The rows hold 9 crystals that contain phosphorus. Their formation energies are calculated values, obtained with RPA@r2SCAN in VASP. r2SCAN+rVV10 was used for the relaxation that preceded these calculations. The mean atomic mass was not computed. It is read off the chemical formula.

```
crystal  structure  mean atomic mass (u)  formation energy (eV/atom)
B2PN          Amm2                  16.7                       -0.25
BSbAsP         R3m                  59.6                       -0.02
AlSbAsP        R3m                  63.7                        0.07
Al2PN         Amm2                  24.7                       -0.58
B6P5N        P-62m                  19.5                       -0.09
B3PN2         Cmcm                  15.2                       -0.61
Ga2PN         Amm2                  46.1                       -0.01
B4PN3         Imm2                  14.5                       -0.69
B4P3N         Imm2                  18.8                       -0.17
```

The formation energy ranges from -0.69 eV/atom for B4PN3 to 0.07 eV/atom for AlSbAsP. Where the mean atomic mass is higher, the formation energy is mostly higher too.

One exception is Al2PN. Its mean atomic mass is higher than that of B4P3N, 24.7 u against 18.8 u. Yet its formation energy is lower, -0.58 eV/atom against -0.17 eV/atom. Down one group of the periodic table: B2PN -0.25 eV/atom, Al2PN -0.58 eV/atom, Ga2PN -0.01 eV/atom. The formation energy does not change in one direction throughout.